Calculated distance to the site's neighbours and density of states near the Fermi level, point defects in crystals that contain silicon

Calculations with r2SCAN in the unnamed plane-wave code gave the distance to the site's neighbours and density of states near the Fermi level of 9 point defects in crystals that contain silicon, which are listed in the table.

| crystal | crystal structure | defect | mean distance to neighbours (Å) | DOS within 0.4 eV of the Fermi level (states/eV per atom) |
|---|---|---|---|---|
| Si6SnC | P-42m | B-doped, cell of 32 atoms | 1.7643 | 0.185 |
| TaSi5C6 | P3m1 | P-doped, cell of 48 atoms | 2.1543 | 0.154 |
| Nb2Si3C5 | P3m1 | 16.7% Sb | 2.4134 | 0.267 |
| TiReSi | P-62m | V-doped, cell of 27 atoms | 2.4537 | 0.392 |
| NiSi | Pmmn | Zn-doped, cell of 32 atoms | 2.5301 | 0.311 |
| TaW3Si8 | I4/mmm | Al-doped, cell of 24 atoms | 2.6485 | 0.237 |
| Ti3IrSi4 | Pm | Ag-doped, cell of 32 atoms | 2.6608 | 0.515 |
| TiSi2 | Fddd | Ge-doped, cell of 36 atoms | 2.6923 | 0.348 |
| Zr5Si3 | P6_3/mcm | As-doped, cell of 32 atoms | 2.9530 | 0.497 |

The distance to the site's neighbours was largest for As-doped Zr5Si3 and smallest for B-doped Si6SnC, with values of 2.9530 Å and 1.7643 Å. In most pairs of crystals, the one with the higher density of states near the Fermi level also had the larger distance to the site's neighbours. V-doped TiReSi and Al-doped TaW3Si8 did not fit this. The density of states near the Fermi level of V-doped TiReSi was higher (0.392 states/eV per atom against 0.237 states/eV per atom), but its distance to the site's neighbours, 2.4537 Å, was smaller than the 2.6485 Å of Al-doped TaW3Si8. Of the crystals in the table, 3 contain carbon. Their mean distance to the site's neighbours was 2.1107 Å, against 2.6564 Å for the others.